# Table of density, elastic constant C12 and lattice parameter a for crystals of the CsCl type that contain yttrium

I used MACE with MACE-MPA-0 to calculate the density, elastic constant C12 and lattice parameter a for 8 crystals of the CsCl type that contain yttrium. The table gives the values I obtained.

<table>
<tr><th>crystal</th><th>density (g/cm³)</th><th>C12 (GPa)</th><th>a (Å)</th></tr>
<tr><td>CaY</td><td>2.94</td><td>24.5</td><td>4.176</td></tr>
<tr><td>YMg</td><td>3.41</td><td>33.3</td><td>3.807</td></tr>
<tr><td>YZn</td><td>5.60</td><td>43.7</td><td>3.576</td></tr>
<tr><td>YCu</td><td>5.93</td><td>52.4</td><td>3.495</td></tr>
<tr><td>YAg</td><td>6.70</td><td>46.1</td><td>3.653</td></tr>
<tr><td>YRh</td><td>7.83</td><td>79.2</td><td>3.440</td></tr>
<tr><td>YHg</td><td>9.27</td><td>52.5</td><td>3.729</td></tr>
<tr><td>YAu</td><td>10.10</td><td>60.8</td><td>3.609</td></tr>
</table>

I found the highest elastic constant C12 for YRh, at 79.2 GPa, while the lowest belongs to CaY, at 24.5 GPa. Crystals with a higher density mostly have a higher elastic constant C12 as well, though this is a tendency and not a strict rule.

An example that breaks the pattern is YAg compared with YCu. Its density (6.70 g/cm³) is higher than that of YCu (5.93 g/cm³), and still its elastic constant C12 (46.1 GPa) is lower than the 52.4 GPa of YCu. The crystals YCu 52.4 GPa, YAg 46.1 GPa, YAu 60.8 GPa differ only in one element, which moves down a group. Along this series the elastic constant C12 does not change in one direction only.